The table below lists the volume per atom, elastic constant C13, elastic constant C12 and density of 15 crystals that contain mercury. All values were calculated with MACE-MPA-0 in MACE 0.3.16.

```
crystal,structure,volume per atom (Å³),C13 (GPa),C12 (GPa),density (g/cm³)
TiAg2HgO4,P-3m1,14.445,84,61,7.59
BaCaHg2O4,P4/mmm,17.053,16,138,7.82
HgAs2O6,P-31m,12.114,70,140,6.80
HgPt2S3,P-3m1,20.351,35,54,9.34
HgPbS2,R-3m,23.933,49,75,8.19
ZnHgPbS3,P3m1,26.990,28,34,5.84
CdHg2Se3,P3m1,30.856,26,30,6.73
Mn2HgS3,P3m1,24.048,24,33,4.68
MgHgS2,R3m,25.148,35,43,4.77
CaHgSeO,P3m1,24.379,37,47,5.72
Hg2SeS,P3m1,29.065,30,36,7.32
Be3HgSeS3,P3m1,18.010,48,43,4.64
MgHgO2,P-4m2,15.008,89,49,7.11
HgPbSe2,R-3m,26.881,40,52,8.74
Mg8Hg4TeSe4S7,P3m1,26.621,34,35,4.33
```

In this table, a larger volume per atom mostly comes with a lower elastic constant C12. We should read this as a tendency, since not every pair of crystals follows it. One exception is given by HgPbS2 and MgHgO2, with values of volume per atom of 23.933 Å³ and 15.008 Å³ and values of elastic constant C12 of 75 GPa and 49 GPa. Here the crystal with the larger volume per atom, HgPbS2, has the higher elastic constant C12. On average, the elastic constant C12 is 87 GPa for the 5 crystals that contain oxygen and 44 GPa for all the others.